**Calculated formation energy and c-axis phonon-limited resistivity at 300 K of crystals of two elements**

For 11 crystals of two elements, the table gives the formation energy and c-axis phonon-limited resistivity at 300 K obtained from r2SCAN calculations in the unnamed plane-wave code.

```
crystal  structure  formation energy (eV/atom)  c-axis phonon-limited resistivity at 300 K (μΩ cm)
ReB2      P6_3/mmc                       −0.46                                                 3.0
WP         WC type                       −0.43                                                 7.5
Al2Cu        P-3m1                       −0.10                                                 7.9
InPd5          R32                       −0.33                                                12.5
TiGa3       I4/mmm                       −0.40                                                12.8
Ta3Mo2        R-3m                       −0.17                                                13.0
Ta3Mo2      I4/mmm                       −0.17                                                13.1
NiTe     NiAs type                       −0.15                                                15.6
YB2         P6/mmm                       −0.64                                                15.6
ScP       P6_3/mmc                       −1.66                                                32.5
CaSi2    CdI2 type                       −0.41                                                33.2
```

Between the c-axis phonon-limited resistivity at 300 K and the formation energy, no clear relation can be seen in these results. The formation energy ranges from −1.66 eV/atom for ScP to −0.10 eV/atom for Al2Cu.